For 21 crystals of space group C2/m, I ran PBE calculations in the unnamed plane-wave code and collected the degree of spin polarisation near the Fermi level, density of states near the Fermi level and density in the table below. The mean atomic mass is not a calculated result. It follows directly from the chemical formula.

| crystal | degree of spin polarisation (%) | mean atomic mass (u) | DOS within 0.2 eV of the Fermi level (states/eV per atom) | density (g/cm³) |
|---|---|---|---|---|
| Ca2HfRuO6 | 99.9 | 45.6 | 0.32 | 6.09 |
| KHf2RuO6 | 99.4 | 59.3 | 0.40 | 6.44 |
| HfRuSn2O6 | 83.9 | 61.3 | 0.35 | 7.69 |
| CoPd | 78.0 | 82.7 | 1.18 | 10.29 |
| Cr3Se4 | 75.7 | 67.4 | 0.33 | 5.60 |
| Ni3Pt | 72.8 | 92.8 | 1.57 | 12.61 |
| CoNi2Pt | 72.3 | 92.8 | 1.27 | 12.54 |
| Fe2Co5 | 64.9 | 58.1 | 0.89 | 8.62 |
| Ni2AgAu | 63.0 | 105.6 | 1.17 | 12.06 |
| FeCo | 59.1 | 57.4 | 0.74 | 8.32 |
| Fe3Se4 | 43.6 | 69.1 | 0.85 | 7.01 |
| Ta2MnCrW2 | 27.6 | 139.4 | 1.16 | 14.87 |
| Nb3V2N5 | 27.4 | 45.1 | 0.63 | 7.43 |
| FeNiPd2O4 | 24.2 | 48.9 | 0.68 | 7.49 |
| FeSi | 22.2 | 42.0 | 0.64 | 5.71 |
| CoNi2Ru | 20.4 | 69.3 | 1.49 | 9.83 |
| MgNiPd2O4 | 19.2 | 45.0 | 0.31 | 6.61 |
| MnCo | 17.3 | 56.9 | 1.23 | 8.29 |
| MnNiPd2O4 | 10.4 | 48.8 | 0.46 | 7.22 |
| NbMnGe4 | 10.2 | 73.1 | 0.47 | 7.82 |
| Nb4CrN5 | 6.7 | 49.4 | 0.50 | 7.83 |

MgNiPd2O4 sits at the low end with a density of states near the Fermi level of 0.31 states/eV per atom, and Ni3Pt at the high end with 1.57 states/eV per atom. There is a tendency for the density of states near the Fermi level to be higher where the density is higher. An exception to this is HfRuSn2O6 compared with FeSi. Its density is higher (7.69 g/cm³ against 5.71 g/cm³), and still its density of states near the Fermi level (0.35 states/eV per atom) is lower than that of FeSi (0.64 states/eV per atom). Split the table into the 6 crystals that contain oxygen and the others: the mean density of states near the Fermi level is 0.42 states/eV per atom for the first group and 0.94 states/eV per atom for the second.

Calculations of this kind do not show whether all of these crystals can be made, and some of them exist only on paper.